Calculated values of surface energy and mean nearest-neighbour distance are given for 14 films that contain rhodium. All calculations were carried out in UPET 0.3.1 at the PET-MAD-S 1.6 level.

```json
[
  {"crystal": "Pt5Rh(110)", "crystal structure": "P4/mmm", "film": "7.8 Å", "surface energy (J/m²)": 2.042, "mean nearest-neighbour distance (Å)": 2.70},
  {"crystal": "Rh2IrSn(100)", "crystal structure": "I4/mmm", "film": "5.9 Å", "surface energy (J/m²)": 1.849, "mean nearest-neighbour distance (Å)": 2.69},
  {"crystal": "RhPb(10-11)", "crystal structure": "P6/mmm", "film": "4.3 Å", "surface energy (J/m²)": 1.048, "mean nearest-neighbour distance (Å)": 2.68},
  {"crystal": "Zr2Rh2BiSb(11-20)", "crystal structure": "R3m", "film": "6.8 Å", "surface energy (J/m²)": 1.610, "mean nearest-neighbour distance (Å)": 2.67},
  {"crystal": "BaAgRhAs2(100)", "crystal structure": "I-4m2", "film": "8.9 Å", "surface energy (J/m²)": 0.585, "mean nearest-neighbour distance (Å)": 2.62},
  {"crystal": "RhRu2(0001)", "crystal structure": "CdI2 type", "film": "13.2 Å", "surface energy (J/m²)": 2.864, "mean nearest-neighbour distance (Å)": 2.62},
  {"crystal": "Al2RhIr(110)", "crystal structure": "P4/mmm", "film": "6.3 Å", "surface energy (J/m²)": 2.198, "mean nearest-neighbour distance (Å)": 2.55},
  {"crystal": "ThRhSi3(100)", "crystal structure": "I4mm", "film": "8.5 Å", "surface energy (J/m²)": 1.319, "mean nearest-neighbour distance (Å)": 2.51},
  {"crystal": "RhGe(001)", "crystal structure": "Pnma", "film": "6.5 Å", "surface energy (J/m²)": 1.613, "mean nearest-neighbour distance (Å)": 2.42},
  {"crystal": "ThRh2Si2(100)", "crystal structure": "I4/mmm", "film": "4.1 Å", "surface energy (J/m²)": 1.867, "mean nearest-neighbour distance (Å)": 2.41},
  {"crystal": "RhSi(010)", "crystal structure": "P2_1/c", "film": "9.2 Å", "surface energy (J/m²)": 1.874, "mean nearest-neighbour distance (Å)": 2.36},
  {"crystal": "NiRhAs(100)", "crystal structure": "P4/nmm", "film": "12.4 Å", "surface energy (J/m²)": 1.587, "mean nearest-neighbour distance (Å)": 2.35},
  {"crystal": "RhWS2O2(010)", "crystal structure": "Cmmm", "film": "16.0 Å", "surface energy (J/m²)": 1.096, "mean nearest-neighbour distance (Å)": 2.11},
  {"crystal": "LaRhO3(001)", "crystal structure": "Pnma", "film": "5.4 Å", "surface energy (J/m²)": 1.454, "mean nearest-neighbour distance (Å)": 2.07}
]
```

Within this set of crystals, the surface energy cannot be inferred from the mean nearest-neighbour distance, since no clear connection between the two is present.